## Calculated gap between filled and empty levels, distance to the site's neighbours and change in volume per atom for tin-doped crystals that contain bismuth

For 9 tin-doped crystals that contain bismuth, gap between filled and empty levels, distance to the site's neighbours and change in volume per atom were calculated with r2SCAN using VASP. The results are tabulated below.

<table>
<tr><th>crystal</th><th>crystal structure</th><th>defect</th><th>gap between filled and empty levels (eV)</th><th>mean distance to neighbours (Å)</th><th>change in volume (%)</th></tr>
<tr><td>Na3BiO4</td><td>P2/c</td><td>Sn-doped, cell of 32 atoms</td><td>0.439</td><td>2.09</td><td>-0.678</td></tr>
<tr><td>AlFeBi2O6</td><td>R3</td><td>Sn-doped, cell of 40 atoms</td><td>0.141</td><td>2.17</td><td>-1.034</td></tr>
<tr><td>ScAl2BiO6</td><td>R3</td><td>Sn-doped, cell of 40 atoms</td><td>0.712</td><td>2.27</td><td>-0.518</td></tr>
<tr><td>LuAl2BiO6</td><td>R3</td><td>Sn-doped, cell of 40 atoms</td><td>0.695</td><td>2.28</td><td>-0.321</td></tr>
<tr><td>Bi2TeO2</td><td>I4/mmm</td><td>Sn-doped, cell of 25 atoms</td><td>0.000</td><td>2.30</td><td>0.823</td></tr>
<tr><td>BiVO4</td><td>I4_1/a</td><td>Sn-doped, cell of 24 atoms</td><td>0.093</td><td>2.36</td><td>-2.603</td></tr>
<tr><td>Al3GaBiAs3</td><td>R3m</td><td>Sn-doped, cell of 32 atoms</td><td>0.000</td><td>2.67</td><td>2.043</td></tr>
<tr><td>Al3GaBiSb3</td><td>Pmm2</td><td>Sn-doped, cell of 32 atoms</td><td>0.000</td><td>2.87</td><td>2.364</td></tr>
<tr><td>CaMg2Bi2</td><td>P-3m1</td><td>Sn-doped, cell of 30 atoms</td><td>0.000</td><td>3.02</td><td>-0.431</td></tr>
</table>

- Where the distance to the site's neighbours is larger, the gap between filled and empty levels is mostly smaller.
- Sn-doped ScAl2BiO6 departs from this. Its distance to the site's neighbours is larger than that of Sn-doped Na3BiO4 (2.27 Å against 2.09 Å), yet its gap between filled and empty levels is larger (0.712 eV against 0.439 eV).
- A further deviation concerns Sn-doped LuAl2BiO6 and Sn-doped AlFeBi2O6. Although Sn-doped LuAl2BiO6 has the larger distance to the site's neighbours (2.28 Å, compared with 2.17 Å for Sn-doped AlFeBi2O6), its gap between filled and empty levels is larger, at 0.695 eV compared with 0.141 eV for Sn-doped AlFeBi2O6.
- Averaged over the 6 crystals that contain oxygen, the gap between filled and empty levels is 0.347 eV. For the rest it is 0.000 eV.
- With almost equal distance to the site's neighbours, 2.27 Å for Sn-doped ScAl2BiO6 and 2.30 Å for Sn-doped Bi2TeO2, the two differ clearly in gap between filled and empty levels: 0.712 eV against 0.000 eV.